## Crystals that contain cobalt and their calculated mean nearest-neighbour distance, density and density of states near the Fermi level

In this experiment the mean nearest-neighbour distance, density and density of states near the Fermi level of 16 crystals that contain cobalt were computed with PBE, and VASP was used for all runs. The table collects the results.

| crystal | mean nearest-neighbour distance (Å) | density (g/cm³) | DOS within 0.2 eV of the Fermi level (states/eV per atom) |
|---|---|---|---|
| SrCoSO (Pmmm) | 2.25 | 4.38 | 0.7 |
| VCoRuSi6 (I4mm) | 2.40 | 4.92 | 0.4 |
| FeCoNi2B4 (Pmm2) | 1.95 | 7.16 | 0.5 |
| CoIr2Si6 (P-3m1) | 2.38 | 7.68 | 0.3 |
| Mn2GaCoN (P4/mmm) | 2.04 | 7.79 | 0.9 |
| CoCuGe2 (Pmn2_1) | 2.38 | 7.86 | 0.5 |
| FeCo (Amm2) | 2.44 | 8.35 | 0.9 |
| Co3PdGe4 (Pm) | 2.38 | 8.46 | 0.5 |
| TiCo2Pd (P4mm) | 2.53 | 8.49 | 1.2 |
| TiCoCuPd (P4mm) | 2.55 | 8.60 | 0.4 |
| LuCo3P2 (P6/mmm) | 2.37 | 8.90 | 0.6 |
| CoNi2Cu (P-6m2) | 2.47 | 8.93 | 1.2 |
| Co2Pd (P6_3/mmc) | 2.46 | 9.68 | 1.2 |
| TiTaCo6 (P-6m2) | 2.47 | 10.29 | 1.2 |
| CoRu2Mo (P-6m2) | 2.61 | 10.85 | 1.1 |
| CoCuAgIr (P3m1) | 2.59 | 12.50 | 0.9 |

The mean nearest-neighbour distance and the density move mostly in the same direction: a larger mean nearest-neighbour distance usually goes with a higher density. The mean nearest-neighbour distance of VCoRuSi6 is larger than that of LuCo3P2, 2.40 Å compared with 2.37 Å, and still its density is lower: 4.92 g/cm³ for VCoRuSi6, 8.90 g/cm³ for LuCo3P2. Of all crystals in the table, CoCuAgIr has the highest density, at 12.50 g/cm³, and SrCoSO the lowest, at 4.38 g/cm³. Close agreement in mean nearest-neighbour distance between VCoRuSi6 and Co3PdGe4, at 2.40 Å and 2.38 Å, is not matched in density, which comes to 4.92 g/cm³ and 8.46 g/cm³ respectively.